### Crystals that contain oxygen: band gaps

The table that follows gathers 10 crystals that contain oxygen together with their band gaps. The values are not measured but calculated, with PBE+D3(BJ) as implemented in the unnamed code. The mean atomic mass in the table is not a result of the calculations. It follows directly from the chemical formula.

\begin{tabular}{lrrr}
\hline
crystal & structure & mean atomic mass (u) & band gap (eV) \\
\hline
SiO2 & P-3m1 & 20.03 & 6.19 \\
SrO & CsCl type & 51.81 & 2.80 \\
Li2O & antifluorite & 9.96 & 5.11 \\
BiVO4 & I4\_1/a & 53.99 & 2.15 \\
GeO2 & rutile & 34.88 & 1.41 \\
TiO2 & Pbcn & 26.62 & 2.67 \\
SnO & Pmn2\_1 & 67.35 & 1.31 \\
CdIn2O4 & Fd-3m & 58.01 & 1.00 \\
LiAlO2 & R-3m & 16.48 & 6.53 \\
SrO & rock salt & 51.81 & 3.31 \\
\hline
\end{tabular}

A higher mean atomic mass goes, in most cases, with a smaller band gap. A counterexample: SrO (rock salt) (mean atomic mass 51.81 u, band gap 3.31 eV) and TiO2 (mean atomic mass 26.62 u, band gap 2.67 eV). The mean atomic mass of SrO (rock salt) is higher, yet its band gap is larger. No crystal in the table exceeds LiAlO2 in band gap (6.53 eV), and none falls below CdIn2O4 (1.00 eV). As is common with PBE+D3(BJ), the calculated band gaps are usually smaller than those found in measurements.